**Minimum direct gaps of crystals of two elements from calculation**

Using WC in SIESTA 5.4.2, we calculated the minimum direct gaps of 14 crystals of two elements, which the table below summarizes. The crystal structures had been relaxed with PBEsol before these calculations. Unlike the other columns, the mean atomic mass is derived from the formula rather than calculated.

```
crystal	structure	minimum direct gap (eV)	mean atomic mass (u)
RuSe2	Pa-3	0.5	86
Ga2Se3	Cc	1.0	75
In2O3	Ia-3	1.0	56
RuS2	Pa-3	0.7	55
AlAs	wurtzite	1.8	51
SiGe	R-3m	1.0	50
GaP	wurtzite	1.3	50
ZnS	wurtzite	2.5	49
Ga2O3	C2/m	2.2	37
Si5Ge	Imm2	1.0	36
Sc2O3	C2/m	3.9	28
SiO2	I-4m2	6.5	20
SiO2	P3_221	6.1	20
SiO2	C2	6.4	20
```

- Crystals with a higher mean atomic mass tend to have a smaller minimum direct gap.
- The trend does not hold for AlAs and Si5Ge. Although the mean atomic mass of AlAs is higher (51 u compared with 36 u), its minimum direct gap is larger, at 1.8 eV against 1.0 eV.
- The comparison of Ga2Se3 with RuS2 gives another counterexample. Of the two, Ga2Se3 has the higher mean atomic mass, 75 u against 55 u. Its minimum direct gap, however, is larger than that of RuS2, 1.0 eV against 0.7 eV.
- Values of the minimum direct gap lie between 0.5 eV, for RuSe2, and 6.5 eV, for SiO2 (I-4m2).